## Mean nearest-neighbour distance, Fermi velocity and density of crystals of two elements

This table covers 14 crystals of two elements. Listed are mean nearest-neighbour distance, Fermi velocity and density, calculated at the PBEsol level with VASP.

```
crystal             mean nearest-neighbour distance (Å)  mean Fermi velocity (×10⁵ m/s)  density (g/cm³)
PtIr (R-3m)                                        2.73                            4.89            22.12
Ta2W (I4/mmm)                                      2.77                            5.38            17.84
AgW3 (P2/m)                                        2.67                            3.76            17.21
Hf2V (P-6m2)                                       2.79                            2.74            12.07
RuMo (P-3m1)                                       2.66                            4.41            11.35
CuBi (R-3m)                                        2.76                           11.98            10.75
GaBi (P4/nmm)                                      2.95                            6.14             9.02
Cu3Sb (Fm-3m)                                      2.66                            6.55             8.96
Lu2Y (R-3m)                                        3.38                            2.74             8.48
In3Cu (Cu3Au type)                                 3.11                           12.75             7.98
TiCd (R-3m)                                        2.89                            3.03             7.34
YNb (CsCl type)                                    3.07                            3.67             6.76
Al2Cd (Immm)                                       2.88                           12.57             5.03
FeSi (zinc blende)                                 2.21                            1.98             4.20
```

The highest Fermi velocity in the table belongs to In3Cu at 12.75 ×10⁵ m/s, the lowest to FeSi at 1.98 ×10⁵ m/s. Across these crystals, Fermi velocity and mean nearest-neighbour distance vary without a clear connection. Averaged over the 3 crystals that contain copper, Fermi velocity is 10.43 ×10⁵ m/s. Over the other crystals it is 4.66 ×10⁵ m/s.